## Calculated densities of states near the Fermi level of crystals that contain antimony

This table gives the densities of states near the Fermi level of 9 crystals that contain antimony. The values come from SCAN calculations run in VASP. The structures used here come from an earlier relaxation with PBE. The mean atomic mass was taken from the formula, not from the calculations.

```
crystal,structure,DOS within 0.2 eV of the Fermi level (states/eV per atom),mean atomic mass (u)
AuSn8Sb,C222,0.463,127
BaCrSb2,I4/mmm,0.410,108
In4Sb2AsP,R3m,0.043,101
Ga3BSb4,R3m,0.044,88
AuB3Sb3,Pm,0.358,85
Ga2SbAs3,Imm2,0.167,81
InBSbAs,P3m1,0.032,81
Sb4P3Cl3,Cm,0.406,69
MnFeSb2O6,R3,0.406,45
```

The mean atomic mass and the density of states near the Fermi level show no clear relation in this table. The density of states near the Fermi level ranges from 0.032 states/eV per atom for InBSbAs to 0.463 states/eV per atom for AuSn8Sb. The 3 crystals that contain arsenic have a mean density of states near the Fermi level of 0.081 states/eV per atom. The other crystals have a mean of 0.348 states/eV per atom.